### Films that contain strontium: minimum direct gap, ionisation energy and electron affinity

The following table holds calculated minimum direct gap, ionisation energy and electron affinity for 6 films that contain strontium. Quantum ESPRESSO was used with HSE06 for all of them. These calculations start from structures relaxed with r2SCAN.

| crystal | crystal structure | film | minimum direct gap (eV) | ionisation energy (eV) | electron affinity (eV) |
|---|---|---|---|---|---|
| SrH2(110) | fluorite | 8.3 Å | 2.607 | 3.99 | 1.379 |
| SrS(001) | rock salt | 9.0 Å | 3.601 | 5.12 | 1.523 |
| Sr3P4(010) | Fdd2 | 4.3 Å | 2.001 | 3.56 | 1.560 |
| SrZrO2(11-20) | R3m | 5.5 Å | 0.298 | 2.72 | 2.425 |
| Sr2PdO3(010) | Immm | 6.0 Å | 0.459 | 3.95 | 3.498 |
| SrB6(311) | Pm-3m | 3.8 Å | 0.656 | 3.91 | 3.545 |

The electron affinity ranges from 1.379 eV for SrH2(110) to 3.545 eV for SrB6(311). The electron affinity and the minimum direct gap tend to move in opposite directions. There may be exceptions. Not every pair follows the trend. For SrB6(311), the electron affinity is 3.545 eV and the minimum direct gap is 0.656 eV. For SrZrO2(11-20), they are 2.425 eV and 0.298 eV. So SrB6(311) has the larger electron affinity but the larger minimum direct gap.